Films with (11-20) faces compared by density of states near the Fermi level and work function

This section collects density of states near the Fermi level and work function for 8 films with (11-20) faces. The values are results of LDA calculations carried out with CP2K. Before these calculations, all structures were relaxed with PBE.

\begin{tabular}{lrrrr}
\hline
crystal & crystal structure & film & DOS within 0.2 eV of the Fermi level (states/eV per atom) & work function (eV) \\
\hline
Ti4Al2CN(11-20) & P-3m1 & 7.6 Å & 0.7 & 3.4 \\
Zr2SnC(11-20) & P6\_3/mmc & 8.4 Å & 0.5 & 3.8 \\
ZrTiGe2(11-20) & P-6m2 & 5.9 Å & 0.7 & 4.2 \\
Si2GeC(11-20) & P3m1 & 3.5 Å & 0.1 & 4.6 \\
GaInP2(11-20) & R-3m & 5.7 Å & 0.8 & 5.0 \\
MoP(11-20) & WC type & 9.7 Å & 0.9 & 5.0 \\
CoNiSi4(11-20) & R-3m & 7.6 Å & 0.5 & 5.1 \\
Si3C(11-20) & P3m1 & 5.1 Å & 0.5 & 5.2 \\
\hline
\end{tabular}

The density of states near the Fermi level ranges from 0.1 states/eV per atom for Si2GeC(11-20) to 0.9 states/eV per atom for MoP(11-20). In this table, the work function and the density of states near the Fermi level show no clear relation to each other.